## Calculated density and mean nearest-neighbour distance for crystals that contain indium

We calculated the density and mean nearest-neighbour distance of 9 crystals that contain indium with AM05, using VASP. The results are summarized in the table.

```
crystal          structure  density (g/cm³)  mean nearest-neighbour distance (Å)
MgInNi2            Heusler            7.510                                 2.64
BaIn2                 Imma            6.462                                 3.15
GaIn2Sb3              Imm2            5.602                                 2.72
AlGaIn2Se4              Pm            5.398                                 2.50
InGe           zinc blende            5.375                                 2.66
In2AsP               P-4m2            5.177                                 2.58
CuInS2               I-42d            4.812                                 2.34
Al4In4Sb3AsP4          R3m            4.425                                 2.47
Al2InAs3             I-4m2            4.418                                 2.50
```

Of all entries, Al2InAs3 shows the lowest density, 4.418 g/cm³, while MgInNi2 shows the highest, 7.510 g/cm³. Crystals with a higher density tend to have a larger mean nearest-neighbour distance as well. Compare MgInNi2 with GaIn2Sb3: the density is 7.510 g/cm³ for MgInNi2 and 5.602 g/cm³ for GaIn2Sb3, so MgInNi2 has the higher density. Its mean nearest-neighbour distance, however, is smaller, 2.64 Å against 2.72 Å. The same kind of exception appears for CuInS2 and Al2InAs3. Of the two, CuInS2 has the higher density, 4.812 g/cm³ against 4.418 g/cm³, but its mean nearest-neighbour distance is smaller: 2.34 Å against 2.50 Å for Al2InAs3. On average, the density is 4.673 g/cm³ for the 3 crystals that contain arsenic, and 5.860 g/cm³ for the rest.